For 8 films that contain tin, the table gives the mean nearest-neighbour distance and work function that SIESTA yields at the PBE level.

```
crystal,crystal structure,film,mean nearest-neighbour distance (Å),work function (eV)
CdCu2Sn(11-20),P-6m2,4.2 Å,2.59,4.03
Al3Sn(100),I4/mmm,4.3 Å,2.91,4.13
HfSn3O8(010),Cmmm,3.4 Å,2.07,5.94
AgPd2Sn(100),–,"7 Å, Pd at the surface",2.84,4.43
Sn3Br(0001),–,"12 Å, H-capped, Br at the surface",2.71,5.69
CuSn(10-10),–,"11 Å, Sn at the surface",2.57,4.00
Ag3Sn(100),Pmmn,4.9 Å,2.99,4.25
GaCuAuSn(10-10),–,"7 Å, Ga at the surface",2.60,4.15
```

The work function ranges from 4.00 eV for CuSn(10-10) to 5.94 eV for HfSn3O8(010). In this table, the mean nearest-neighbour distance and the work function show no clear relation. The mean work function reaches 4.06 eV among the 3 crystals that contain copper and 4.89 eV among the rest.